Crystals that contain oxygen: effective electron mass and band gap

The table lists 17 crystals that contain oxygen with their effective electron mass and band gap, calculated with PBE+D3(BJ) in GPAW. Geometries: relaxed earlier with PBEsol. The mean atomic mass is not a calculated result. It follows from the formula.

\begin{tabular}{lrrrr}
\hline
crystal & structure & mean atomic mass (u) & electron mass (mₑ) & band gap (eV) \\
\hline
GaIn3O6 & Pm & 51.0 & 0.16 & 0.947 \\
AlInO3 & Cm & 38.0 & 0.27 & 2.111 \\
AlInO3 & R32 & 38.0 & 0.27 & 2.592 \\
AlGa3O6 & Cm & 33.2 & 0.28 & 2.743 \\
AlGaO3 & Cm & 28.9 & 0.32 & 3.288 \\
MgSiO3 & R-3c & 20.1 & 0.37 & 3.835 \\
SrSb2O6 & P-31m & 47.5 & 0.41 & 3.034 \\
BaSb2O6 & P-31m & 53.0 & 0.44 & 3.121 \\
RbAgO & I4/mmm & 69.8 & 0.51 & 1.559 \\
Si2N2O & Cmc2\_1 & 20.0 & 0.58 & 5.181 \\
Bi2TeO6 & R-3 & 71.3 & 0.63 & 2.761 \\
LiBO2 & P2\_1/c & 12.4 & 0.63 & 5.705 \\
AlBiO4 & P3\_221 & 50.0 & 0.65 & 1.307 \\
AlSbO4 & P3\_221 & 35.5 & 0.67 & 2.770 \\
BiSbO4 & C2/c & 65.8 & 0.72 & 2.797 \\
Si3SnO8 & R3m & 27.6 & 0.76 & 3.233 \\
Ca3PbO4 & C2/m & 48.9 & 1.51 & 2.580 \\
\hline
\end{tabular}

The band gap ranges from 0.947 eV for GaIn3O6 to 5.705 eV for LiBO2. As a rule, the mean atomic mass falls as the band gap rises in this table. BiSbO4 and AlInO3 (Cm) run against this. BiSbO4 has the larger band gap (2.797 eV against 2.111 eV), but its mean atomic mass, 65.8 u, is higher than the 38.0 u of AlInO3 (Cm). An exception is also observed between BaSb2O6 and AlInO3 (R32). With band gap values of 3.121 eV and 2.592 eV, the larger band gap belongs to BaSb2O6. However, the mean atomic mass of BaSb2O6 (53.0 u) is higher than that of AlInO3 (R32) (38.0 u). The 3 crystals that contain silicon have a mean band gap of 4.083 eV, the others one of 2.665 eV. Measured band gaps are usually larger than those calculated with PBE+D3(BJ).